### Computed mean nearest-neighbour distances of crystals of space group P6/mmm

The mean nearest-neighbour distances shown here for 14 crystals of space group P6/mmm were obtained by calculation, with PET-MAD-S 1.6 as the method and UPET as the program. The mean atomic mass is not a calculated result. It follows directly from the formula.

```
crystal   mean atomic mass (u)  mean nearest-neighbour distance (Å)
AlB2                        16                                1.940
MgCdC12                     20                                1.653
ScP2                        36                                2.530
ScCo3B2                     41                                2.156
LaB2                        54                                2.233
WO3                         58                                1.899
CaZn3Cu2                    61                                2.611
Nb4Al3                      65                                2.631
HfBe2                       66                                2.355
WS3                         70                                2.331
LaRh3B2                     78                                2.358
ZnSb                        94                                2.731
WSe3                       105                                2.446
InSb2                      119                                3.151
```

- No crystal in the table exceeds InSb2 in mean nearest-neighbour distance, which reaches 3.151 Å there, and none falls below MgCdC12, at 1.653 Å.
- As a rule, though not a strict one, the crystals with a higher mean atomic mass are also those with a larger mean nearest-neighbour distance.
- The tendency does not always hold. For WS3 the mean atomic mass is 70 u, for ScP2 it is 36 u. The mean nearest-neighbour distance of WS3 is 2.331 Å, which is smaller than the 2.530 Å of ScP2.
- If we change only one element and move it down its group, the mean nearest-neighbour distance rises at each step: WO3 1.899 Å, WS3 2.331 Å, WSe3 2.446 Å.